Results for magnesium vacancies: defect formation energy and outward shift of the neighbours

The values in this table were calculated, not taken from elsewhere: defect formation energy and outward shift of the neighbours for 11 magnesium vacancies, from PET-OMat-S runs in UPET 0.3.1.

```
crystal     crystal structure                                      defect  defect formation energy (eV)  mean outward shift of neighbours (Å)
Mg17Al6Tl6                 C2  Mg vacancy (site 7 of 9), cell of 28 atoms                           0.1                                  -0.2
MgAg2SiS4                 I-4                Mg vacancy, cell of 31 atoms                           4.2                                  -0.1
La4Mg3Zn                Im-3m                Mg vacancy, cell of 31 atoms                           1.0                                  -0.1
Li3Mg2                   C2/m                Mg vacancy, cell of 34 atoms                           0.6                                  -0.1
LiMg14Zr                 Amm2  Mg vacancy (site 1 of 7), cell of 31 atoms                           0.8                                   0.0
CaMg14Mn                 Amm2  Mg vacancy (site 6 of 7), cell of 31 atoms                           0.7                                   0.0
Mg4SiSnO8               F-43m                Mg vacancy, cell of 27 atoms                           8.3                                   0.1
Mg3B2O6                  Pnnm  Mg vacancy (site 1 of 2), cell of 43 atoms                           8.9                                   0.1
Mg3BN3                 P4/mmm  Mg vacancy (5-fold site), cell of 55 atoms                           2.7                                   0.2
MgZnO2                   R-3m                Mg vacancy, cell of 27 atoms                           6.9                                   0.2
Mg3Zn4O7                  R3m  Mg vacancy (site 1 of 3), cell of 41 atoms                           8.0                                   0.3
```

Crystals with a larger outward shift of the neighbours mostly had a higher defect formation energy as well. The Mg vacancy in LiMg14Zr and the Mg vacancy in MgAg2SiS4 did not fit this. The outward shift of the neighbours of the Mg vacancy in LiMg14Zr was larger (0.0 Å against -0.1 Å), but its defect formation energy was lower, 0.8 eV against 4.2 eV.

Of all the crystals in the table, the Mg vacancy in Mg3B2O6 came out with the highest defect formation energy, 8.9 eV, while the Mg vacancy in Mg17Al6Tl6 came out with the lowest defect formation energy, 0.1 eV. I split the table into the 4 crystals that contain oxygen and the remainder. The mean defect formation energy was 8.0 eV for the first group and 1.4 eV for the second. Defect energies were computed for neutral defects, with atoms exchanged with the pure elements.